Here are 7 point defects in crystals that contain silicon. For each one we give the distance to the site's neighbours, density of states near the Fermi level and change in volume per atom, calculated with r2SCAN+D3(BJ) in VASP.

| crystal | crystal structure | defect | mean distance to neighbours (Å) | DOS within 0.4 eV of the Fermi level (states/eV per atom) | change in volume (%) |
|---|---|---|---|---|---|
| Si2GeC | P-4m2 | 25% Ga | 2.140 | 0.11 | 0.778 |
| SiSn7 | P-43m | Sb-doped, cell of 32 atoms | 2.904 | 0.12 | 2.465 |
| Si3GeSnC3 | P3m1 | 8.33% N | 2.103 | 0.14 | 0.359 |
| Si3Sn2Pb3 | P3m1 | 16.7% P | 2.628 | 0.20 | 0.696 |
| Si3Ge3Sn4 | Imm2 | 25% As | 2.492 | 0.20 | -3.117 |
| HfSiTe | P4/nmm | 12.5% Zr | 2.855 | 0.21 | -0.080 |
| Si7Ge | R-3m | 14.3% As, +0.8% biaxial strain in the (0001) plane | 2.562 | 0.43 | 0.151 |

The largest change in volume per atom belongs to Sb-doped SiSn7 (2.465 %). The smallest change in volume per atom belongs to Si3Ge3Sn4 with 25% As (-3.117 %). Compare the change in volume per atom with the density of states near the Fermi level. On the whole, a larger change in volume per atom comes with a lower density of states near the Fermi level. Take Si7Ge with 14.3% As and Si3Ge3Sn4 with 25% As. The change in volume per atom of Si7Ge with 14.3% As is larger, 0.151 % against -3.117 %. But its density of states near the Fermi level is higher, 0.43 states/eV per atom against 0.20 states/eV per atom. The 4 crystals that contain germanium have a mean change in volume per atom of -0.457 %. For the others the mean is 1.027 %.